## Calculated effective electron mass and minimum direct gap of crystals that contain oxygen

For 11 crystals that contain oxygen we have calculated the effective electron mass and minimum direct gap with r2SCAN+D3(BJ), using the unnamed plane-wave code, and the results are collected in the following table.

\begin{tabular}{lrrr}
\hline
crystal & structure & electron mass (mₑ) & minimum direct gap (eV) \\
\hline
H4CN2O & P2\_12\_12 & 0.95 & 6.1 \\
HfZnO3 & R-3 & 0.41 & 4.9 \\
YInO3 & R32 & 0.35 & 3.5 \\
PaYO4 & I4\_1/amd & 2.07 & 3.4 \\
LuSbO4 & I4\_1/a & 0.37 & 3.1 \\
Na2La2Ti3O10 & I4/mmm & 0.63 & 2.7 \\
ZnAl2SiO6 & I4/m & 0.35 & 2.7 \\
LiTaO2 & P6\_3/mmc & 1.62 & 2.1 \\
Cu2SO4 & Fddd & 0.82 & 1.6 \\
Zn3GaInO6 & R3m & 0.22 & 1.6 \\
Rh2O3 & R-3c & 2.77 & 1.2 \\
\hline
\end{tabular}

- Of all the crystals in the table, Rh2O3 has the largest effective electron mass, 2.77 mₑ, and Zn3GaInO6 the smallest, 0.22 mₑ.
- The effective electron mass and the minimum direct gap do not appear to be related in any clear way for these crystals.
- It is useful to split the table. The 3 crystals that contain zinc average 0.33 mₑ in effective electron mass, while the others average 1.20 mₑ.